Listed are 11 crystals that contain lutetium together with their bulk modulus and mean nearest-neighbour distance. The values were calculated in UPET 0.3.1 with PET-OMat-S.

```
crystal                bulk modulus (GPa)  mean nearest-neighbour distance (Å)
LuNiSb (half-Heusler)               100.7                                 2.71
LaLuH6 (R-3m)                        83.9                                 2.21
Lu2Sc6CN (Fm-3m)                     77.7                                 2.51
LuNbMo4 (F-43m)                     185.9                                 2.83
Ba2LuNbO6 (Fm-3m)                   139.2                                 2.24
LuGaIn2O6 (P-6m2)                   151.0                                 2.09
LuCo3Ag2 (P6/mmm)                   121.0                                 2.61
LuScBiP (P2/m)                       71.6                                 2.80
Lu3PdPt2Bi3 (Imm2)                   88.3                                 2.87
LuZnInNi (F-43m)                     90.0                                 2.84
Lu2Pd2Sn (P4/mbm)                    91.3                                 2.85
```

The largest mean nearest-neighbour distance in the table belongs to Lu3PdPt2Bi3 (2.87 Å), the smallest to LuGaIn2O6 (2.09 Å). Within this table, the bulk modulus and the mean nearest-neighbour distance show no clear relation to each other.